For 6 crystals that contain tin, the density of states near the Fermi level and volume per atom were calculated with PBEsol, using VASP 6.6.1. The results are given in the following table.

```
crystal             DOS within 0.2 eV of the Fermi level (states/eV per atom)  volume per atom (Å³)
Ca3La3Sn2 (Pmmm)                                                         0.99                30.608
HfSiSnC (Pmm2)                                                           0.69                17.890
In4Au3Sn2 (P3m1)                                                         0.34                23.795
NbSnS4 (Cmmm)                                                            0.33                21.663
AgAu2Sn (Pmm2)                                                           0.28                18.354
Cu2Ag3AuSn2 (Amm2)                                                       0.27                16.913
```

Of all entries, Ca3La3Sn2 has the largest volume per atom (30.608 Å³) and Cu2Ag3AuSn2 the smallest (16.913 Å³). A larger volume per atom mostly goes together with a higher density of states near the Fermi level in this table. An exception is found in NbSnS4 and HfSiSnC: the volume per atom of NbSnS4 is larger (21.663 Å³ against 17.890 Å³), but its density of states near the Fermi level of 0.33 states/eV per atom is lower than the 0.69 states/eV per atom of HfSiSnC.